The following table summarises degree of spin polarisation near the Fermi level, net spin moment per atom and density of states near the Fermi level for 8 crystals of three elements. The values were computed in SIESTA at the PBEsol level. Mean atomic masses are given for reference and were obtained from the formulae, not from the calculations.

| crystal | degree of spin polarisation (%) | net moment per atom (μB) | DOS within 0.2 eV of the Fermi level (states/eV per atom) | mean atomic mass (u) |
|---|---|---|---|---|
| FeCo2Pd (Pmm2) | 70 | 1.60 | 0.926 | 70.03 |
| V2TeSe (P-6m2) | 46 | 1.19 | 0.834 | 77.11 |
| Fe3Co4Pt (P4/mmm) | 56 | 1.91 | 0.738 | 74.79 |
| MnAl2Co (P4/mmm) | 65 | 0.39 | 0.652 | 41.96 |
| TaCrN2 (P-6m2) | 64 | 0.19 | 0.585 | 65.24 |
| HfVO4 (Cmmm) | 100 | 0.17 | 0.577 | 48.90 |
| VMnO4 (Cmmm) | 18 | 0.57 | 0.461 | 28.31 |
| MnAl2Cu (P4/mmm) | 14 | 0.51 | 0.440 | 43.11 |

For FeCo2Pd, a density of states near the Fermi level of 0.926 states/eV per atom is obtained, the highest in the table. The lowest, 0.440 states/eV per atom, is obtained for MnAl2Cu. A general tendency is seen: as the density of states near the Fermi level becomes higher, the mean atomic mass mostly becomes higher too.

The tendency does not hold for MnAl2Co compared with HfVO4. With density of states near the Fermi level values of 0.652 states/eV per atom and 0.577 states/eV per atom, their mean atomic masses are 41.96 u and 48.90 u, so the mean atomic mass of MnAl2Co is lower. Averaged over the 3 crystals that contain manganese, the density of states near the Fermi level is 0.518 states/eV per atom. For the remaining crystals the average is 0.732 states/eV per atom.